**Calculated elastic constant C11 and Young's modulus for crystals of space group I4mm**

This table covers 14 crystals of space group I4mm. Listed are elastic constant C11 and Young's modulus, calculated at the MACE-MPA-0 level with MACE 0.3.16.

```
crystal,C11 (GPa),Young's modulus (GPa)
KLi2CuO2,67.3,45
Ca4BiAs,57.0,58
CoIrRuSi6,207.1,87
BaFe2SbP,145.2,113
TiAlAg,186.1,140
CoNi2Mo2,313.1,166
Fe2CoNi2,288.8,170
Ta3MoSi4Ge4,327.1,271
HfTiNbN3,461.0,290
ZrTi3TaN5,448.9,315
ZrTi3NbN5,441.2,318
ZrTi3VN5,436.8,329
TiTaNbC3,591.6,514
TiTa3VC5,610.7,529
```

The highest elastic constant C11 in the table belongs to TiTa3VC5 at 610.7 GPa, the lowest to Ca4BiAs at 57.0 GPa. Elastic constant C11 generally follows Young's modulus: crystals whose Young's modulus is higher mostly have a higher elastic constant C11. ZrTi3VN5 and HfTiNbN3 run against this tendency. ZrTi3VN5 has the higher Young's modulus, 329 GPa against 290 GPa, yet its elastic constant C11 is lower: 436.8 GPa against 461.0 GPa. Replacing one element by the next heavier one in its group raises elastic constant C11 each time: ZrTi3VN5 436.8 GPa, ZrTi3NbN5 441.2 GPa, ZrTi3TaN5 448.9 GPa.